## Calculated density, effective electron mass and band gap of crystals of three elements

The 18 crystals of three elements in the table below are compared by their density, effective electron mass and band gap, which were computed with the unnamed code at the HSE06 level. The mean atomic mass in the table is not a result of the calculations, since it follows directly from the chemical formula.

\begin{tabular}{lrrrrr}
\hline
crystal & structure & density (g/cm³) & electron mass (mₑ) & mean atomic mass (u) & band gap (eV) \\
\hline
Li2SiF6 & P321 & 2.90 & 0.65 & 17.3 & 10.869 \\
Li2SnF6 & P321 & 3.90 & 0.75 & 27.4 & 8.007 \\
Si3Ge3N8 & Cc & 4.32 & 0.38 & 29.6 & 4.921 \\
SrCaF4 & P4/mmm & 3.76 & 0.55 & 33.9 & 9.000 \\
Si3Sn3N8 & Cc & 4.93 & 0.35 & 39.5 & 2.910 \\
Si3Sn3N8 & Imm2 & 6.19 & 0.29 & 39.5 & 2.869 \\
GaAlP2 & P3m1 & 3.22 & 0.32 & 39.7 & 2.305 \\
BaSiO3 & cubic perovskite & 6.59 & 0.27 & 42.7 & 3.325 \\
BaTiO3 & R3m & 5.99 & 1.28 & 46.6 & 4.109 \\
Ge3Sn3N8 & Imm2 & 7.11 & 0.17 & 49.0 & 1.854 \\
SrSnO3 & Pnma & 6.41 & 0.34 & 50.9 & 3.597 \\
ZnCd2O3 & Cmc2\_1 & 6.38 & 0.19 & 56.4 & 1.423 \\
GaAlAs2 & P3m1 & 4.46 & 0.13 & 61.6 & 1.622 \\
MgZnSe2 & R3m & 4.16 & 0.16 & 61.9 & 2.686 \\
YIn3C3 & P6\_3/mmc & 6.89 & 0.12 & 67.1 & 1.095 \\
SrPbO3 & I4/mcm & 7.80 & 0.24 & 68.6 & 0.861 \\
GaAlSb2 & P3m1 & 4.85 & 0.11 & 85.1 & 0.888 \\
Bi2SeO2 & I4/mmm & 9.55 & 0.19 & 105.8 & 1.131 \\
\hline
\end{tabular}

The band gap and the effective electron mass appear to be linked, since a larger band gap generally comes with a larger effective electron mass in this set. GaAlAs2 does not follow this trend, however: its band gap is larger than that of SrPbO3 (1.622 eV against 0.861 eV), yet its effective electron mass, 0.13 mₑ, is smaller than the 0.24 mₑ of SrPbO3.